Calculated electron affinity, ionisation energy and minimum direct gap for films that contain aluminium

Below are 9 films that contain aluminium with their electron affinity, ionisation energy and minimum direct gap. All values were calculated with r2SCAN+D3(BJ) using VASP. Structures come from an earlier relaxation with r2SCAN.

```
crystal          crystal structure    film  electron affinity (eV)  ionisation energy (eV)  minimum direct gap (eV)
Al2GaSb2As(100)               Imm2   8.6 Å                   4.019                     5.2                      1.4
AlAs(110)              zinc blende  18.1 Å                   4.292                     5.6                      1.9
Al2InSb3(100)                 Imm2   8.9 Å                   3.944                     5.0                      1.2
AlInSbP(11-20)                 R3m   4.3 Å                   3.592                     5.5                      2.1
AlN(110)               zinc blende  15.5 Å                   2.538                     5.8                      3.5
AlIn2P3(010)                    Cc  10.5 Å                   3.679                     5.5                      1.9
AlInP2(100)                  P-4m2  18.0 Å                   4.160                     5.5                      1.8
Al3SbPN(010)                    Cm   3.6 Å                   3.631                     5.8                      2.4
Al2SbP(11-20)                 P3m1  18.4 Å                   3.828                     4.8                      1.1
```

On the whole, the minimum direct gap rises with the ionisation energy. For AlAs(110) and AlInSbP(11-20) the order is different: AlAs(110) has the higher ionisation energy (5.6 eV versus 5.5 eV), while its minimum direct gap (1.9 eV) is smaller than that of AlInSbP(11-20) (2.1 eV). Crystals that contain antimony (5 in the table) average 1.6 eV in minimum direct gap, and the rest 2.3 eV.